Young's modulus and volume per atom for a set of crystals of space group Cm that contain lead

Calculations with PET-OMat-S in UPET 0.3.1 were carried out for 15 crystals of space group Cm that contain lead, and the resulting Young's modulus and volume per atom are collected in the table. Unlike the other columns, the mean atomic mass is taken from the formula rather than from the calculations.

```json
[
  {"crystal": "Si3Pb2C5", "Young's modulus (GPa)": 272.3, "volume per atom (Å³)": 13.32, "mean atomic mass (u)": 55.9},
  {"crystal": "Si4GeSnPbC5", "Young's modulus (GPa)": 233.7, "volume per atom (Å³)": 14.06, "mean atomic mass (u)": 47.6},
  {"crystal": "Si5Ge4PbC2", "Young's modulus (GPa)": 133.2, "volume per atom (Å³)": 19.02, "mean atomic mass (u)": 55.2},
  {"crystal": "Si4Ge5Pb", "Young's modulus (GPa)": 96.6, "volume per atom (Å³)": 23.83, "mean atomic mass (u)": 68.3},
  {"crystal": "Si4Ge6SnPb", "Young's modulus (GPa)": 92.5, "volume per atom (Å³)": 24.63, "mean atomic mass (u)": 72.8},
  {"crystal": "Si4Ge3SnPbC3", "Young's modulus (GPa)": 89.4, "volume per atom (Å³)": 17.77, "mean atomic mass (u)": 57.7},
  {"crystal": "Si3Ge8Sn2Pb", "Young's modulus (GPa)": 82.0, "volume per atom (Å³)": 25.69, "mean atomic mass (u)": 79.3},
  {"crystal": "Si3Ge5Pb2", "Young's modulus (GPa)": 75.7, "volume per atom (Å³)": 25.92, "mean atomic mass (u)": 86.2},
  {"crystal": "Si3Ge2Pb3C4", "Young's modulus (GPa)": 75.0, "volume per atom (Å³)": 18.09, "mean atomic mass (u)": 74.9},
  {"crystal": "SiSn2Pb", "Young's modulus (GPa)": 51.6, "volume per atom (Å³)": 33.69, "mean atomic mass (u)": 118.2},
  {"crystal": "SiSn3Pb2", "Young's modulus (GPa)": 41.0, "volume per atom (Å³)": 35.62, "mean atomic mass (u)": 133.1},
  {"crystal": "BaSr3Pb4", "Young's modulus (GPa)": 34.0, "volume per atom (Å³)": 38.97, "mean atomic mass (u)": 153.6},
  {"crystal": "GeSnPb3", "Young's modulus (GPa)": 31.5, "volume per atom (Å³)": 37.86, "mean atomic mass (u)": 162.6},
  {"crystal": "GePb2C", "Young's modulus (GPa)": 29.3, "volume per atom (Å³)": 24.49, "mean atomic mass (u)": 124.8},
  {"crystal": "GePb6C", "Young's modulus (GPa)": 22.4, "volume per atom (Å³)": 30.83, "mean atomic mass (u)": 166.0}
]
```

Of all entries, Si3Pb2C5 has the highest Young's modulus, at 272.3 GPa, while GePb6C has the lowest Young's modulus, at 22.4 GPa. Where a crystal has a higher mean atomic mass than another, its Young's modulus is in most cases lower. A counterexample is given by BaSr3Pb4 and GePb2C. Although BaSr3Pb4 has the higher mean atomic mass (153.6 u against 124.8 u), a higher Young's modulus is obtained for it (34.0 GPa against 29.3 GPa). The Young's modulus of Si3Pb2C5 (272.3 GPa) and that of Si5Ge4PbC2 (133.2 GPa) differ clearly, even though their mean atomic mass is almost the same (55.9 u and 55.2 u). Of the crystals listed, 11 contain silicon. Their mean Young's modulus is 113.0 GPa, against 29.3 GPa for the remainder.